# Computed distance to the site's neighbours, substitution energy and change in volume per atom of germanium-doped crystals that contain selenium

We calculate the distance to the site's neighbours, substitution energy and change in volume per atom of 15 germanium-doped crystals that contain selenium with PBE+D3(BJ), using VASP 6.6.1, and collect the results below.

```
crystal      crystal structure                                                              defect  mean distance to neighbours (Å)  substitution energy (eV)  change in volume (%)
GaInSeS                   P3m1                                          Ge-doped, cell of 32 atoms                            2.495                       1.5                  0.82
GaSe                     P-6m2                                          Ge-doped, cell of 32 atoms                            2.541                       1.5                  0.77
Ga2In2Se3S                P3m1                                          Ge-doped, cell of 32 atoms                            2.555                       1.4                  0.60
Al3Tl3TeSe5                 Cm                                          Ge-doped, cell of 36 atoms                            2.710                       1.3                  0.25
GaIn3Se3S                 P3m1  Ge-doped, +3% biaxial strain in the (0001) plane, cell of 32 atoms                            2.622                       1.3                 -0.14
Al4Te2SeS                 P3m1                                          Ge-doped, cell of 32 atoms                            2.542                       1.5                 -0.22
In4Se3S                   P3m1                                          Ge-doped, cell of 32 atoms                            2.618                       1.3                 -0.33
InSe                  P6_3/mmc                                          Ge-doped, cell of 32 atoms                            2.619                       1.2                 -0.50
Sb2TeSe2                  R-3m  Ge-doped, +3% biaxial strain in the (0001) plane, cell of 35 atoms                            2.993                       0.4                 -0.67
BiSbSe3                    R3m                                          Ge-doped, cell of 35 atoms                            2.814                       0.5                 -1.14
SnSe2                CdI2 type                                          Ge-doped, cell of 27 atoms                            2.617                       0.8                 -1.19
Al4TeSeS2                 P3m1                                          Ge-doped, cell of 32 atoms                            2.600                       0.9                 -1.19
Al2SeS                     R3m                                          Ge-doped, cell of 28 atoms                            2.464                       1.7                 -1.34
Sn2SeS3                   P3m1                                          Ge-doped, cell of 24 atoms                            2.531                       0.7                 -1.68
Sb4Te3Se3                  P-1                                          Ge-doped, cell of 30 atoms                            2.919                       0.1                 -2.10
```

The distance to the site's neighbours and the substitution energy mostly move in opposite directions across the table. Compare Ge-doped Al3Tl3TeSe5 and Ge-doped Sn2SeS3. The distance to the site's neighbours of Ge-doped Al3Tl3TeSe5 is larger, 2.710 Å against 2.531 Å, yet its substitution energy of 1.3 eV is higher than the 0.7 eV of Ge-doped Sn2SeS3. Averaged over the 3 crystals that contain antimony, the distance to the site's neighbours is 2.909 Å. The other crystals average 2.576 Å. The distance to the site's neighbours ranges from 2.464 Å for Ge-doped Al2SeS up to 2.993 Å for Ge-doped Sb2TeSe2. The energies listed are for neutral defects, with the pure elements as the source and sink of atoms.